Using SevenNet and SevenNet-0, we obtained the Young's modulus, maximum zone-centre phonon frequency without LO shift, bulk modulus and density of 12 crystals that contain barium, listed in the table that follows.

```
crystal,structure,Young's modulus (GPa),"max. phonon at Γ, no LO shift (cm⁻¹)",bulk modulus (GPa),density (g/cm³)
BaPbI2F2,R-3m,19,215.52,24,5.244
BaSrAl8,Cmmm,38,295.23,47,3.167
BaNi2GeAs,C2/m,52,246.68,60,6.583
BaSrTa2O6,Amm2,139,451.44,126,8.076
Ba2ScBiO6,P4/mmm,168,528.11,109,6.674
BaCaNb2O6,P4/mmm,165,658.17,171,5.525
BaSr3HF7,Amm2,66,816.97,55,4.180
Ba2TiTaO6,Fm-3m,204,640.72,154,7.257
BaReF6,R-3m,31,584.18,48,5.862
Ba4CaO5,I4/mmm,77,432.00,57,5.375
Ba2TaSbO6,P4/mmm,141,563.59,115,7.269
Ba3V2O7,I4/mmm,119,574.18,90,5.894
```

The bulk modulus and the Young's modulus largely go together in this set: a higher bulk modulus usually comes with a higher Young's modulus. One exception is given by BaSrTa2O6 and Ba2ScBiO6: the bulk modulus is higher for BaSrTa2O6 (126 GPa) than for Ba2ScBiO6 (109 GPa), while the Young's modulus is lower for BaSrTa2O6 (139 GPa) than for Ba2ScBiO6 (168 GPa). Averaged over the 7 crystals that contain oxygen, the bulk modulus is 117 GPa. For the remaining crystals it is 47 GPa. The bulk modulus is highest for BaCaNb2O6 (171 GPa) and lowest for BaPbI2F2 (24 GPa).